Calculated formation energies of crystals that contain arsenic

We calculate the formation energies of 12 crystals that contain arsenic with r2SCAN+SOC in the unnamed code, and the table below gives the results. The column of mean atomic masses needs no calculation, since the formula fixes it.

| crystal | structure | mean atomic mass (u) | formation energy (eV/atom) |
|---|---|---|---|
| BaAsF | Cmcm | 77.08 | -2.6015 |
| Si3As4 | P6_3/m | 54.85 | 0.1804 |
| Ga3BAs3N | Cm | 57.34 | -0.1417 |
| VMoGe3As | Cm | 73.28 | -0.1043 |
| ZrZn4As2P2 | P4/mmm | 62.73 | -0.3905 |
| Ti2V2Si4As3P | I4mm | 47.14 | -0.5615 |
| In2CuAsSe2 | I-4m2 | 87.67 | -0.4936 |
| Al2InSbAs2 | P3m1 | 73.40 | -0.3858 |
| ZrZn4Bi2As2 | P4/mmm | 102.28 | -0.0988 |
| ZrZn4As2N2 | P4/mmm | 58.96 | -0.3339 |
| Ga3SbAsP | P3m1 | 72.80 | -0.3438 |
| Ta2V2Si4As3P | I4mm | 69.32 | -0.5011 |

Si3As4 has the highest formation energy in the table, 0.1804 eV/atom, and BaAsF has the lowest formation energy, -2.6015 eV/atom. No clear tendency connects formation energy and mean atomic mass in the table.